### Elemental crystals: density of states near the Fermi level and Fermi velocity

For 11 elemental crystals, the density of states near the Fermi level and Fermi velocity were calculated with r2SCAN, using GPAW, and are given in the following table. The structures used here are those obtained earlier by relaxation with LDA.

```
crystal  structure  DOS within 0.2 eV of the Fermi level (states/eV per atom)  mean Fermi velocity (×10⁵ m/s)
Ni             bcc                                                      1.640                           3.275
Zr          P6/mmm                                                      0.840                           3.715
Hf          P6/mmm                                                      0.666                           3.828
Mn             bcc                                                      1.720                           3.892
Co          I4/mmm                                                      0.945                           4.635
Ta          P6/mmm                                                      0.964                           4.816
Co             fcc                                                      0.735                           5.078
Co             bcc                                                      0.900                           5.102
Mo             bcc                                                      0.560                           8.602
Au          I4/mmm                                                      0.259                          14.869
Sn          I4/mmm                                                      0.504                          16.473
```

The Fermi velocity ranges from 3.275 ×10⁵ m/s for Ni to 16.473 ×10⁵ m/s for Sn. Crystals with a higher density of states near the Fermi level tend to have a lower Fermi velocity. A counterexample is provided by Ta and Zr. The density of states near the Fermi level is 0.964 states/eV per atom for Ta and 0.840 states/eV per atom for Zr, so that of Ta is higher. The Fermi velocity is 4.816 ×10⁵ m/s for Ta and 3.715 ×10⁵ m/s for Zr, so that of Ta is higher.